Gathered in the table are 10 crystals that contain aluminium, together with their mean nearest-neighbour distance, effective electron mass and minimum direct gap as calculated with VASP using PBEsol.

```
crystal     structure  mean nearest-neighbour distance (Å)  electron mass (mₑ)  minimum direct gap (eV)
Sc2Al3B3N8         Pm                                1.718                1.16                     2.11
CdAl2O4          Imma                                1.889                0.29                     2.06
Al3Ga2As4P        R3m                                2.427                0.34                     1.17
ScAlGaN3           Cc                                1.932                1.12                     3.16
AlN              Pa-3                                1.832                0.24                     2.20
Al2GaSb2As      I-4m2                                2.570                0.05                     0.36
Sc3Al2GaN6       C2/m                                2.124                0.22                     0.67
Y3Al4GaO12         R3                                1.934                0.50                     3.66
Al3GaSb4           Cc                                2.660                0.08                     0.73
AlIn2As2P        P3m1                                2.505                0.04                     0.47
```

On the whole, the effective electron mass and the mean nearest-neighbour distance move in opposite directions: where the effective electron mass is larger, the mean nearest-neighbour distance is usually smaller. A counterexample is provided by Y3Al4GaO12, whose effective electron mass is larger than that of AlN (0.50 mₑ against 0.24 mₑ) while its mean nearest-neighbour distance is larger (1.934 Å against 1.832 Å). The mean nearest-neighbour distance spans the range from 1.718 Å for Sc2Al3B3N8 to 2.660 Å for Al3GaSb4.